### Formation energies across crystals of space group I4/mmm

Here we give the formation energies for 10 crystals of space group I4/mmm. These are calculated values, obtained with RPA@r2SCAN in VASP. Before these calculations, all structures were relaxed with a different method, r2SCAN. Keep in mind that the mean atomic mass is taken from the formula and is not an output of the calculations.

```json
[
  {"crystal": "TaNi2Si2", "mean atomic mass (u)": 71, "formation energy (eV/atom)": -0.4152},
  {"crystal": "Nb3Pt4", "mean atomic mass (u)": 151, "formation energy (eV/atom)": -0.6473},
  {"crystal": "Ba2SiO4", "mean atomic mass (u)": 52, "formation energy (eV/atom)": -2.9555},
  {"crystal": "Ca2SiO4", "mean atomic mass (u)": 25, "formation energy (eV/atom)": -3.2059},
  {"crystal": "NbPd2", "mean atomic mass (u)": 102, "formation energy (eV/atom)": -0.4297},
  {"crystal": "LaN2", "mean atomic mass (u)": 56, "formation energy (eV/atom)": -0.6764},
  {"crystal": "HfNi2Si2", "mean atomic mass (u)": 70, "formation energy (eV/atom)": -0.6529},
  {"crystal": "Pt2Mo", "mean atomic mass (u)": 162, "formation energy (eV/atom)": -0.2586},
  {"crystal": "Sr2SiO4", "mean atomic mass (u)": 38, "formation energy (eV/atom)": -3.1297},
  {"crystal": "LaO2", "mean atomic mass (u)": 57, "formation energy (eV/atom)": -2.5393}
]
```

The formation energy ranges from −3.2059 eV/atom for Ca2SiO4 to −0.2586 eV/atom for Pt2Mo. Crystals with a higher mean atomic mass tend to have a higher formation energy as well, though not without exceptions.

The rule does not hold for every pair. Although Nb3Pt4 has the higher mean atomic mass (151 u, compared with 71 u for TaNi2Si2), its formation energy of −0.6473 eV/atom is lower than the −0.4152 eV/atom of TaNi2Si2. LaN2 and LaO2 have nearly the same mean atomic mass (56 u and 57 u), but their formation energy differs clearly: −0.6764 eV/atom against −2.5393 eV/atom.